**Debye temperature, lattice parameter c and volume per atom of crystals of the CdI2 type**

The following Debye temperature, lattice parameter c and volume per atom values were obtained from GPAW calculations with PBEsol. The set comprised 8 crystals of the CdI2 type.

```
crystal  elastic Debye temperature (K)   c (Å)  volume per atom (Å³)
SrPb2                           137.06  5.0850                 33.79
BaPb2                           140.96  5.2521                 36.47
NaGe2                           240.03  5.0113                 23.32
SrSi2                           369.62  5.0357                 22.86
Ta2C                            435.97  4.9242                 13.64
PtRu2                           453.97  6.6406                 13.92
IrRu2                           533.22  6.5642                 13.57
RhRu2                           557.68  6.5441                 13.44
```

As a rule, where the volume per atom was larger, the Debye temperature was lower. Against the tendency, BaPb2 shows a larger volume per atom than SrPb2 (36.47 Å³ vs. 33.79 Å³), while its Debye temperature is higher (140.96 K vs. 137.06 K). Averaged over the 3 crystals that contain ruthenium, the Debye temperature was 514.96 K. For the rest it was 264.73 K. The Debye temperature was highest for RhRu2 (557.68 K) and lowest for SrPb2 (137.06 K).